The work function and density of states near the Fermi level of films that contain silicon

Using PBE in VASP 6.6.1, the work function and density of states near the Fermi level were calculated for 7 films that contain silicon, and these values make up the table below. The crystal structures used here had already been relaxed with PBEsol before these calculations were carried out.

```
crystal          crystal structure    film  work function (eV)  DOS within 0.2 eV of the Fermi level (states/eV per atom)
ZrTiSi2(010)                Pmc2_1   5.1 Å                 3.9                                                       1.19
TaSi2(0001)                 P6_422   8.7 Å                 4.2                                                       0.74
YRu2Si2(100)                I4/mmm   6.2 Å                 4.4                                                       0.66
NiSi(001)                    P2_13   6.7 Å                 4.6                                                       0.38
Ni2SiGe(100)                  P2_1   9.2 Å                 4.6                                                       0.38
NiRuSi4(100)                  C2/m  12.4 Å                 5.0                                                       0.35
SrAl2Si2(11-20)              P-3m1   6.3 Å                 3.8                                                       0.26
```

- The work function ranges from 3.8 eV for SrAl2Si2(11-20), which has the smallest work function, up to 5.0 eV for NiRuSi4(100), which has the largest work function.
- Knowing the density of states near the Fermi level of a crystal in this table does not give a clear indication of its work function.
- Taking only the 3 crystals that contain nickel, the mean work function is 4.7 eV, while for the remaining crystals it is 4.1 eV.